Net spin moment per atom and density of states near the Fermi level in films that contain copper from calculations

For 11 films that contain copper, the net spin moment per atom and density of states near the Fermi level were calculated with r2SCAN. The calculations were done in VASP. The table shows the results. A relaxation with PBEsol was done first. The calculations here use the resulting structures.

| crystal | crystal structure | film | net moment per atom (μB) | DOS within 0.2 eV of the Fermi level (states/eV per atom) |
|---|---|---|---|---|
| Ni2Cu(0001) | – | 12 Å, Cu at the surface | 0.5 | 1.0 |
| Co2NiCu2(001) | Immm | 12.4 Å | 0.9 | 0.9 |
| Ni2Cu3(110) | I4/mmm | 5.3 Å | 0.2 | 0.8 |
| CoCu(100) | C2/m | 4.0 Å | 0.9 | 0.8 |
| AlCoCu(110) | half-Heusler | 3.9 Å | 0.5 | 0.6 |
| Nd2CuO4(100) | I4/mmm | 3.9 Å | 0.9 | 0.6 |
| AlCo2Cu2(110) | Imm2 | 4.1 Å | 0.7 | 0.5 |
| NiCu3(11-20) | R-3m | 3.7 Å | 0.2 | 0.5 |
| CoCu2(311) | fluorite | 4.9 Å | 0.6 | 0.5 |
| CoCu4(100) | – | 7 Å, Cu at the surface | 0.4 | 0.5 |
| MnCu2Sn(001) | Cmcm | 8.6 Å | 1.0 | 0.4 |

The 4 crystals that contain nickel have a mean net spin moment per atom of 0.5 μB. The other crystals have a mean net spin moment per atom of 0.7 μB. Knowing the density of states near the Fermi level of a crystal in this table does not help much to guess its net spin moment per atom.